## Crystals that contain silicon: volume per atom and density

For 9 crystals that contain silicon, the table gives the volume per atom and density as calculated with vdW-DF-cx in SIESTA. Only the mean atomic mass derives from the formula itself, not from the calculations.

| crystal | mean atomic mass (u) | volume per atom (Å³) | density (g/cm³) |
|---|---|---|---|
| CoPtSi2 (Pmc2_1) | 78 | 13.35 | 9.65 |
| PtSi2 (fluorite) | 84 | 16.35 | 8.51 |
| Y6Tl2SiC (Fm-3m) | 98 | 26.43 | 6.17 |
| SiGeSn3 (R3m) | 91 | 30.01 | 5.06 |
| SiGe5 (I-4m2) | 65 | 23.18 | 4.67 |
| VSi2 (P6_222) | 36 | 12.72 | 4.66 |
| Mg2SiGeSe6 (R3) | 62 | 22.53 | 4.59 |
| MgSiN2 (I-42d) | 20 | 10.85 | 3.08 |
| Si6GeC (Cm) | 32 | 17.89 | 2.94 |

The density ranges from 2.94 g/cm³ for Si6GeC to 9.65 g/cm³ for CoPtSi2. A higher density largely goes together with a higher mean atomic mass, though not for every pair of crystals.

Compared with Y6Tl2SiC, CoPtSi2 has a higher density (9.65 g/cm³ against 6.17 g/cm³) but a lower mean atomic mass (78 u against 98 u), contrary to the trend. Y6Tl2SiC is less dense than CoPtSi2 despite its heavier atoms. The reason lies in the volume per atom, 26.43 Å³ for Y6Tl2SiC against 13.35 Å³ for CoPtSi2, which more than offsets the extra mass because density equals mean atomic mass over volume per atom. Averaged over the 4 crystals that contain germanium, the density is 4.31 g/cm³, compared with 6.41 g/cm³ for the rest.